# Transverse speed of sound, Poisson's ratio and Young's modulus for a set of crystals of space group Pa-3

Calculations with PET-OMAD-S in UPET were carried out for 8 crystals of space group Pa-3, and the resulting transverse speed of sound, Poisson's ratio and Young's modulus are tabulated below. The mean atomic mass is included for reference. It is fixed by the formula and does not come from the calculations.

<table>
<tr><th>crystal</th><th>transverse speed of sound (km/s)</th><th>Poisson's ratio</th><th>mean atomic mass (u)</th><th>Young's modulus (GPa)</th></tr>
<tr><td>AlAs</td><td>3.1</td><td>0.26</td><td>50.95</td><td>96</td></tr>
<tr><td>RhTe2</td><td>2.3</td><td>0.31</td><td>119.37</td><td>122</td></tr>
<tr><td>SiAs2</td><td>3.1</td><td>0.24</td><td>59.31</td><td>132</td></tr>
<tr><td>PtSb2</td><td>2.2</td><td>0.29</td><td>146.20</td><td>133</td></tr>
<tr><td>RuTe2</td><td>2.8</td><td>0.24</td><td>118.76</td><td>173</td></tr>
<tr><td>PtAs2</td><td>2.7</td><td>0.27</td><td>114.97</td><td>196</td></tr>
<tr><td>RuSe2</td><td>3.5</td><td>0.22</td><td>86.34</td><td>245</td></tr>
<tr><td>RuS2</td><td>4.3</td><td>0.22</td><td>55.06</td><td>291</td></tr>
</table>

As a rule, though not without exceptions, the Poisson's ratio is lower for those crystals whose transverse speed of sound is higher. The trend does not hold for AlAs and RuTe2: although AlAs has the higher transverse speed of sound of the two (3.1 km/s against 2.8 km/s), its Poisson's ratio of 0.26 is higher than the 0.24 of RuTe2. For the 3 crystals that contain ruthenium, the Poisson's ratio averages 0.23. The remaining crystals average 0.27.